Calculated with PET-OMat-S+D3(BJ) in UPET 0.3.1, the Debye temperature, minimum optical phonon frequency and formation energy of 14 crystals of three elements are set out below.

| crystal | structure | elastic Debye temperature (K) | min. optical phonon at Γ (cm⁻¹) | formation energy (eV/atom) |
|---|---|---|---|---|
| LaYSe3 | Pnma | 226 | 23.0 | -1.99 |
| LiAgCl2 | R3m | 132 | 29.9 | -1.30 |
| Sc3In2N5 | R-3m | 628 | 85.0 | -1.20 |
| TiPdGe | half-Heusler | 356 | 214.6 | -0.61 |
| Al4P3N | Amm2 | 564 | 79.9 | -0.61 |
| RbMgSb | P4/nmm | 192 | 63.0 | -0.57 |
| Al2AsP | Cm | 442 | 69.8 | -0.49 |
| Al4As3P | R3m | 409 | 57.4 | -0.45 |
| Al4GaAs5 | Imm2 | 367 | 66.2 | -0.39 |
| KCdP | P4/nmm | 244 | 91.1 | -0.37 |
| Ga5InAs6 | P3m1 | 293 | 31.5 | -0.25 |
| Na3LiGe4 | Pnma | 208 | 30.1 | -0.22 |
| In6As5N | P31m | 237 | 39.7 | -0.10 |
| Ga2InSb3 | C222 | 217 | 36.2 | -0.06 |

There is no evident connection here between formation energy and Debye temperature. Of the crystals listed, 3 contain gallium. Their mean formation energy is -0.23 eV/atom, compared with -0.72 eV/atom for the others. Of the crystals listed, Ga2InSb3 has the highest formation energy (-0.06 eV/atom) and LaYSe3 the lowest formation energy (-1.99 eV/atom).